The table lists the calculated maximum shift of a host atom and maximum gap near the Fermi level of 10 point defects in crystals that contain phosphorus. All values were obtained with r2SCAN in VASP.

\begin{tabular}{lrrrr}
\hline
crystal & crystal structure & defect & max. shift of a host atom (Å) & max. gap near the Fermi level (eV) \\
\hline
AlGa2P3 & Imm2 & Ga vacancy, cell of 29 atoms & 0.03 & 1.23 \\
Al4As3P & Pmm2 & P-on-As antisite (site 1 of 2), cell of 32 atoms & 0.06 & 1.68 \\
Al3AsP2 & Imm2 & Li interstitial, cell of 31 atoms & 0.07 & 1.74 \\
Al6Sb3AsP2 & Pmm2 & Al vacancy (site 1 of 6), cell of 23 atoms & 0.13 & 1.02 \\
AlGaIn2P4 & R3m & Ga-on-In antisite (site 2 of 2), cell of 32 atoms & 0.15 & 1.27 \\
AlInP2 & P-4m2 & Ar interstitial, cell of 33 atoms & 0.18 & 1.86 \\
Al4GaAsP4 & Cm & Al-on-P antisite (site 2 of 4), cell of 30 atoms & 0.19 & 0.52 \\
Al6As5P & Pm & Al interstitial, cell of 25 atoms & 0.21 & 0.27 \\
B12AsP & R3m & B vacancy (site 3 of 4), cell of 55 atoms & 0.30 & 0.75 \\
BP & wurtzite & P interstitial, cell of 37 atoms & 1.08 & 0.26 \\
\hline
\end{tabular}

- Ordering the crystals by maximum gap near the Fermi level shows that the maximum shift of a host atom is generally smaller where the maximum gap near the Fermi level is larger.
- The Ar interstitial in AlInP2 and the Ga vacancy in AlGa2P3 depart from this tendency. The maximum gap near the Fermi level of the Ar interstitial in AlInP2 is larger (1.86 eV against 1.23 eV), but its maximum shift of a host atom is larger (0.18 Å against 0.03 Å).
- The maximum gap near the Fermi level is largest for the Ar interstitial in AlInP2, at 1.86 eV, and smallest for the P interstitial in BP, at 0.26 eV.